## Sheets that contain bismuth: band gap, ionisation energy and electron affinity

For 12 sheets that contain bismuth I calculated the band gap, ionisation energy and electron affinity with HSE06@PBE, using GPAW 26.7.0, and collected the results in the table below. The crystal structures were relaxed beforehand with PBE+D3(BJ), not with the method used for these values.

| crystal | form | band gap (eV) | ionisation energy (eV) | electron affinity (eV) |
|---|---|---|---|---|
| Bi2Se3 | 3 layers | 0.71 | 5.70 | 4.98 |
| BiSbTe3 | turned 180°, Te over a deeper Te | 0.77 | 4.89 | 4.12 |
| Bi5SbTe9 | 2 layers | 0.80 | 5.00 | 4.21 |
| Bi2Te3 | parallel, Te over Bi | 1.01 | 5.14 | 4.13 |
| Bi2S2O | single layer | 1.23 | 5.22 | 3.99 |
| BiSbTeSe2 | single layer | 1.38 | 5.81 | 4.43 |
| Bi2Se2S | single layer | 1.52 | 6.31 | 4.80 |
| BiSbSe2I2 | single layer | 2.13 | 6.41 | 4.28 |
| BiSbS2I2 | 2 layers | 2.29 | 6.67 | 4.38 |
| BiSbI6 | 3 layers | 2.78 | 6.50 | 3.72 |
| BiClO | 2 layers | 3.67 | 8.20 | 4.54 |
| LiBiCl4 | 2 layers | 3.80 | 8.11 | 4.31 |

If you sort by band gap, LiBiCl4 comes out on top with 3.80 eV and Bi2Se3 at the bottom with 0.71 eV. Looking down the columns, crystals with a higher ionisation energy usually also show a larger band gap. Bi2Se3 and Bi5SbTe9 go against the trend. The ionisation energy is higher for Bi2Se3 (5.70 eV versus 5.00 eV), but the band gap of Bi2Se3 (0.71 eV) is smaller than that of Bi5SbTe9 (0.80 eV). If you take the 4 entries that contain tellurium, their band gap averages 0.99 eV. For the others the average is 2.27 eV.